For 18 crystals that contain indium, I ran r2SCAN+rVV10 calculations in VASP and collected the band gap and effective electron mass in the table below. Before these calculations, the structures had been relaxed with PBE. The mean atomic mass column needs no calculation, since it is fixed by the formula.

\begin{tabular}{lrrr}
\hline
crystal & mean atomic mass (u) & band gap (eV) & electron mass (mₑ) \\
\hline
In8As3P5 (Pm) & 81.14 & 0.5 & 0.04 \\
ScInSe3 (Cm) & 79.34 & 0.9 & 0.18 \\
Al2GaInSe6 (R3) & 71.23 & 0.5 & 0.07 \\
NaMn2InSe4 (I-42m) & 70.45 & 2.0 & 0.35 \\
YIn4N5 (I4/m) & 61.82 & 0.7 & 0.12 \\
YIn2N3 (P-3m1) & 60.09 & 1.2 & 0.14 \\
AlGaInP3 (P3m1) & 50.74 & 1.4 & 0.13 \\
Sc2In3N5 (R-3m) & 50.44 & 1.7 & 0.19 \\
Y6ScInN8 (C2/m) & 50.33 & 0.9 & 0.29 \\
Ga2InN3 (Imm2) & 49.38 & 0.9 & 0.10 \\
NaMn2InS4 (I-42m) & 46.99 & 2.3 & 0.48 \\
GaInCu2O4 (P-3m1) & 46.95 & 0.6 & 0.46 \\
CrInO3 (R3c) & 42.96 & 1.8 & 0.39 \\
AlGaInN3 (Pmm2) & 42.26 & 1.4 & 0.17 \\
AlGa3InN5 (R3m) & 42.10 & 1.1 & 0.15 \\
AlInCu2O4 (P2/m) & 41.61 & 1.2 & 0.55 \\
Sc3AlInN5 (C2/c) & 34.67 & 1.5 & 0.65 \\
LiMg6InO8 (P4/mmm) & 24.72 & 2.8 & 0.41 \\
\hline
\end{tabular}

The extremes of the effective electron mass are Sc3AlInN5 at 0.65 mₑ and In8As3P5 at 0.04 mₑ. There is a tendency for the mean atomic mass to be lower where the effective electron mass is larger. ScInSe3 has a larger effective electron mass than Ga2InN3 (0.18 mₑ vs. 0.10 mₑ), yet the mean atomic mass of ScInSe3 is higher: 79.34 u vs. 49.38 u.